Estimated Vickers hardness, volume per atom and minimum optical phonon frequency for a set of crystals of space group Pmm2 that contain antimony

We report calculated estimated Vickers hardness, volume per atom and minimum optical phonon frequency for 10 crystals of space group Pmm2 that contain antimony. Calculations used PET-OMAD-S in UPET.

| crystal | estimated Vickers hardness (GPa) | volume per atom (Å³) | min. optical phonon at Γ (cm⁻¹) |
|---|---|---|---|
| Ga3InSb4 | 3.6 | 29.96 | 40 |
| AlGa2InSb4 | 3.7 | 30.12 | 40 |
| In4SbAs2P | 3.6 | 28.92 | 40 |
| Ga6Sb3AsP2 | 4.9 | 24.49 | 42 |
| Ga4SbAs2N | 5.3 | 20.54 | 49 |
| GaInSbAs | 3.7 | 28.36 | 50 |
| GaInSbP | 3.8 | 26.77 | 56 |
| Ga4SbAs2P | 5.4 | 23.29 | 56 |
| Al4SbAs2P | 5.2 | 23.60 | 65 |
| B4SbAs2P | 15.2 | 14.00 | 123 |

The data show a general trend of estimated Vickers hardness rising with minimum optical phonon frequency. For GaInSbP and Ga4SbAs2N the trend does not hold: GaInSbP has the higher minimum optical phonon frequency (56 cm⁻¹, 49 cm⁻¹ for Ga4SbAs2N), and its estimated Vickers hardness of 3.8 GPa is lower than the 5.3 GPa of Ga4SbAs2N. A second exception is GaInSbAs against Ga6Sb3AsP2: the minimum optical phonon frequency of GaInSbAs is higher (50 cm⁻¹ against 42 cm⁻¹), yet its estimated Vickers hardness is lower (3.7 GPa against 4.9 GPa).